Below are calculated effective hole masses for 6 crystals that contain germanium. The method throughout is optB88-vdW, and the code is SIESTA. Keep in mind that the geometries were taken from a rev-vdW-DF2 relaxation done beforehand. The mean atomic mass is not a calculated result. It follows directly from the formula.

```
crystal      structure  mean atomic mass (u)  hole mass (mₑ)
Ge4Te3S             Pm                    88             0.1
Ge2Sn2TeSe3         Pm                    93             0.2
Ge4Se3S         Pmc2_1                    70             0.4
Sc2Ge2S5         P-3m1                    44             0.5
Sc2Ge2Se5        P-3m1                    70             0.6
ScGe2SbS5         P3m1                    52             1.0
```

If you sort by mean atomic mass, you will see the effective hole mass fall as the mean atomic mass rises for most of the crystals, though not for every one. For Ge2Sn2TeSe3 and Ge4Te3S the rule breaks down. The mean atomic mass is 93 u for Ge2Sn2TeSe3 and 88 u for Ge4Te3S, while the effective hole mass is 0.2 mₑ for Ge2Sn2TeSe3 and 0.1 mₑ for Ge4Te3S, so the effective hole mass of Ge2Sn2TeSe3 is larger. Averaged over the 3 crystals that contain scandium, the effective hole mass is 0.7 mₑ, compared with 0.2 mₑ for the remaining ones.